## Calculated density, shear modulus, mean nearest-neighbour distance and bulk modulus for crystals of two elements

For 10 crystals of two elements, density, shear modulus, mean nearest-neighbour distance and bulk modulus were computed at the PBE level with the unnamed plane-wave code, as listed below. As is usual for PBE, the volumes are likely slightly too large and the densities slightly too low.

| crystal | structure | density (g/cm³) | shear modulus (GPa) | mean nearest-neighbour distance (Å) | bulk modulus (GPa) |
|---|---|---|---|---|---|
| Lu2O3 | R-3 | 8.935 | 70.00 | 2.1925 | 121.21 |
| OsS2 | Pa-3 | 9.307 | 139.12 | 2.3077 | 195.19 |
| SiGe7 | P3m1 | 4.770 | 45.59 | 2.4614 | 61.20 |
| V2Mo | cubic Laves | 7.634 | 77.39 | 2.6205 | 212.13 |
| TaGe2 | P6_222 | 11.011 | 105.70 | 2.6849 | 150.16 |
| NbW | CsCl type | 13.511 | 77.97 | 2.8060 | 232.69 |
| ZrTa2 | Fmmm | 12.773 | 41.30 | 2.8384 | 144.28 |
| Na2S | P6_3/mmc | 2.075 | 6.16 | 2.8485 | 27.96 |
| CdTe | zinc blende | 5.500 | 13.40 | 2.8657 | 35.14 |
| NbPb2 | P6_222 | 11.849 | 44.07 | 3.0269 | 84.21 |

The density is highest for NbW at 13.511 g/cm³ and lowest for Na2S at 2.075 g/cm³. The density and the bulk modulus tend to increase together across the table. NbPb2 and V2Mo go against this: NbPb2 has the higher density (11.849 g/cm³ against 7.634 g/cm³), yet its bulk modulus is lower, 84.21 GPa against 212.13 GPa.